Calculated band gap, effective electron mass and volume per atom of crystals that contain silver

For each of 8 crystals that contain silver, the table gives band gap, effective electron mass and volume per atom. The values come from calculations with PBEsol, carried out in VASP.

| crystal | structure | band gap (eV) | electron mass (mₑ) | volume per atom (Å³) |
|---|---|---|---|---|
| Cs2VAgO4 | Cmc2_1 | 2.65 | 0.592 | 20.118 |
| KInAg2F6 | Fm-3m | 2.23 | 0.512 | 17.567 |
| Ta4Ag2O11 | R-3c | 2.20 | 0.468 | 12.066 |
| AgMo2BiO8 | I-4 | 2.00 | 1.587 | 13.113 |
| CdAg2HgAs2S6 | P1 | 1.23 | 0.498 | 21.447 |
| ScAgO2 | P3m1 | 0.57 | 0.417 | 14.948 |
| CsAgPb2I6 | P4/mmm | 0.55 | 0.350 | 46.812 |
| Ag3SnP7 | P2_1/m | 0.39 | 0.309 | 19.453 |

Crystals with a larger band gap tend to have a larger effective electron mass. Against the trend, KInAg2F6, although its band gap (2.23 eV) is larger than that of AgMo2BiO8 (2.00 eV), has an effective electron mass of 0.512 mₑ, which is smaller than the 1.587 mₑ of AgMo2BiO8. The calculations say nothing about whether all of these crystals can be prepared. Some are purely hypothetical.